The following table gives maximum atomic spin moment and formation energy for 20 crystals that contain germanium. The values were obtained with LDA, as implemented in VASP 6.6.1. The mean atomic mass is not a calculated result but follows directly from the formula.

```
crystal       structure  max. spin moment of an atom (μB)  formation energy (eV/atom)  mean atomic mass (u)
MnFe3Ge8           C222                               1.1                     -0.1752                  67.0
SmAlGe           I4_1md                               5.4                     -0.6457                  83.3
La4Mn7CoGe4         R3m                               0.8                     -0.2172                  80.6
Cu2GeSnO6            R3                               0.6                     -1.4250                  41.4
MnGeO4             Cmmm                               2.6                     -2.0178                  31.9
GeFe2O4          spinel                               3.5                     -1.4900                  35.5
FeSiGeO6             P2                               3.0                     -1.9473                  28.1
MnFeGe2          P6/mmm                               1.3                     -0.1898                  64.0
Mn6ZnGeC2        P4/mmm                               1.5                     -0.0715                  49.2
NdAlGe           I4_1md                               3.1                     -0.6143                  81.3
Mn2Al2GePb         P4mm                               1.6                      0.0459                  73.9
Fe2Pd4SiGe       P4/mmm                               2.5                     -0.2352                  79.8
CrGa4Fe2WGe4      I-42m                               1.6                     -0.0562                  76.4
Mn3Pd3SiGe2       P-62m                               3.0                     -0.2503                  73.0
NbMnGe            P-62m                               0.5                     -0.3881                  73.5
Co3RuSi3Ge           R3                               0.2                     -0.5914                  54.3
Ga4Fe2WMoGe4      I-42m                               1.5                     -0.0293                  80.1
MnCrGe2         Heusler                               1.4                      0.0903                  63.0
ZnCuGe2O6            R3                               0.6                     -1.7103                  37.0
Mn3Pd3Si2Ge         P-6                               3.0                     -0.3020                  68.1
```

SmAlGe shows the largest maximum atomic spin moment in the table, 5.4 μB, while Co3RuSi3Ge shows the smallest, 0.2 μB. The maximum atomic spin moment does not follow the formation energy in any clear way here. The 3 crystals that contain aluminium have a mean maximum atomic spin moment of 3.4 μB. For the others, the mean is 1.7 μB. The calculations leave open whether all of these crystals can be made. Some of them have only been proposed on paper.